### Computed transverse speed of sound and Young's modulus for a set of crystals that contain boron

Here we compare 19 crystals that contain boron in terms of their transverse speed of sound and Young's modulus. The values were computed with PET-MAD-S 1.6, using UPET.

```
crystal        structure  transverse speed of sound (km/s)  Young's modulus (GPa)
BN           zinc blende                              10.2                 827.17
InB5N6              P31m                               6.9                 572.13
Ta2VB6              R-3m                               4.7                 504.52
TaV3B4                Cm                               5.1                 501.34
TaB2              P6/mmm                               4.0                 474.24
VWB4                Pmmm                               4.3                 427.28
HfTiB2            Pmc2_1                               4.2                 349.13
Ga2BN3                R3                               4.9                 347.26
B3SbP2              Imm2                               5.3                 295.22
B4SbAs2P             R3m                               4.7                 264.33
InB3P4             P-43m                               4.5                 191.51
AlB3SbP3            Amm2                               4.5                 190.99
ScBP2               C2/m                               4.5                 166.55
InB3As4            P-43m                               3.5                 161.29
GaBSbAs              R3m                               3.2                 140.92
AlBSbP              P3m1                               3.7                 137.59
Al3B2Sb3As2          R3m                               3.0                 101.01
InBSbAs               Pm                               2.3                  82.21
B5Sb3As8              Pm                               1.9                  44.87
```

There is a general tendency for the Young's modulus to be higher where the transverse speed of sound is higher. Compare B4SbAs2P with TaB2. Although B4SbAs2P has the higher transverse speed of sound (4.7 km/s versus 4.0 km/s), its Young's modulus of 264.33 GPa is lower than that of TaB2, which is 474.24 GPa. Another case is B3SbP2 compared with Ta2VB6. Although B3SbP2 has a higher transverse speed of sound (5.3 km/s versus 4.7 km/s), its Young's modulus (295.22 GPa) is lower than that of Ta2VB6 (504.52 GPa). If we separate out the 3 crystals that contain nitrogen, their mean Young's modulus comes to 582.19 GPa, while the rest average 252.06 GPa. The Young's modulus is highest for BN (827.17 GPa) and lowest for B5Sb3As8 (44.87 GPa).